### Band gap and effective electron mass of crystals that contain oxygen

For 17 crystals that contain oxygen I have put together the band gap and effective electron mass below. None of these numbers are measured. They come from PBE calculations run in CP2K. The crystal structures themselves had been relaxed beforehand with a different method, PBEsol. I should add that the mean atomic mass was not calculated in the runs. You get it from the formula alone.

```
crystal             mean atomic mass (u)  band gap (eV)  electron mass (mₑ)
Mg3ScGaO6 (R3m)                       26          2.684               0.484
SiGeSnCO8 (Imm2)                      30          1.940               0.376
YSc3O6 (R3)                           32          4.296               1.660
Li2BiPO6 (R3)                         35          1.615               0.553
SnSiO4 (P6_3)                         35          3.186               0.570
Sr2TiMnO6 (Fm-3m)                     37          1.111               0.537
Sc4ZrHfO10 (Amm2)                     38          4.516               2.157
Rb4Al3GaO8 (P-4m2)                    39          3.290               0.383
Y2TaNbO8 (C2)                         48          3.633               3.410
Zr3HfO8 (P-42m)                       48          4.220               0.812
Zr3HfO8 (Amm2)                        48          4.125               0.827
La2ScGaO6 (Fm-3m)                     49          2.967               0.463
RuSO (Pmn2_1)                         50          1.334               0.553
ZrCdO3 (R3c)                          50          2.673               0.415
YScTa2O8 (P1)                         52          3.352               2.129
HfO2 (P4_2/mnm)                       70          4.049               0.774
RbKHgO2 (Cmcm)                        71          2.221               0.800
```

Y2TaNbO8 has the largest effective electron mass in the table, at 3.410 mₑ. The smallest effective electron mass belongs to SiGeSnCO8, at 0.376 mₑ. On the whole, the band gap goes up with the effective electron mass: where the effective electron mass is larger, the band gap is mostly larger too. The tendency does not hold for Li2BiPO6 and Rb4Al3GaO8. Although Li2BiPO6 has a larger effective electron mass (0.553 mₑ against 0.383 mₑ), its band gap (1.615 eV) is smaller than that of Rb4Al3GaO8 (3.290 eV). Averaged over the 3 crystals that contain yttrium, the effective electron mass is 2.400 mₑ. For the remaining crystals the mean is 0.693 mₑ. Zr3HfO8 (P-42m) and RbKHgO2 have nearly the same effective electron mass (0.812 mₑ and 0.800 mₑ), but their band gap differs clearly: 4.220 eV against 2.221 eV.